For 9 crystals of space group I-4 that contain arsenic I computed the formation energy and transverse speed of sound with r2SCAN. The calculations were carried out in VASP 6.6.1, and the table summarizes the results.

| crystal | formation energy (eV/atom) | transverse speed of sound (km/s) |
|---|---|---|
| AlGa4As5 | -0.4915 | 3.1 |
| Ga4InAs5 | -0.4382 | 2.8 |
| Mg2SiSnAs4 | -0.4199 | 2.7 |
| Mg2SiGeAs4 | -0.3958 | 2.8 |
| GaInCdSiAs4 | -0.3090 | 2.6 |
| MgHgSn2As4 | -0.2328 | 2.1 |
| MgHgGe2As4 | -0.1853 | 2.3 |
| Cd2SiGeAs4 | -0.1785 | 2.5 |
| MgHgPb2As4 | -0.0981 | 1.8 |

The formation energy ranges from -0.4915 eV/atom for AlGa4As5 to -0.0981 eV/atom for MgHgPb2As4. I observe a general tendency for the formation energy to be lower in crystals whose transverse speed of sound is higher, with some exceptions. An exception is Cd2SiGeAs4: its transverse speed of sound of 2.5 km/s is higher than that of MgHgSn2As4 (2.1 km/s), but its formation energy is higher, -0.1785 eV/atom compared with -0.2328 eV/atom. Of the crystals in the table, 3 contain mercury. Their formation energy averages -0.1721 eV/atom, against -0.3721 eV/atom for all others. Along MgHgGe2As4 -0.1853 eV/atom, MgHgSn2As4 -0.2328 eV/atom, MgHgPb2As4 -0.0981 eV/atom, where one element descends its group, the formation energy follows no single direction. The present results do not establish that every crystal considered here can be synthesized. Some of them are known only from calculations.